Formation energy and density of states near the Fermi level for a set of crystals that contain indium

This table summarizes formation energy and density of states near the Fermi level of 8 crystals that contain indium, as computed at the PBEsol level with VASP 6.6.1.

| crystal | structure | formation energy (eV/atom) | DOS within 0.2 eV of the Fermi level (states/eV per atom) |
|---|---|---|---|
| LaGa2InS6 | P4/mmm | -0.66 | 0.72 |
| La2InSi2Pb | Imm2 | -0.44 | 0.46 |
| SrIn2Pt | Cmcm | -0.69 | 0.42 |
| InBiTeO | P4/nmm | -0.54 | 0.41 |
| InCu | CsCl type | 0.14 | 0.39 |
| In3Au | Immm | -0.06 | 0.39 |
| InPd6BBi | P-6 | -0.30 | 0.33 |
| In5Sb4As | R3m | -0.09 | 0.03 |

Across the set, density of states near the Fermi level spans 0.03 states/eV per atom (In5Sb4As) to 0.72 states/eV per atom (LaGa2InS6). Crystals with a higher formation energy tend to have a lower density of states near the Fermi level. For InCu and In5Sb4As, the trend is reversed: 0.14 eV/atom against -0.09 eV/atom in formation energy, but 0.39 states/eV per atom against 0.03 states/eV per atom in density of states near the Fermi level, so the density of states near the Fermi level of InCu is higher.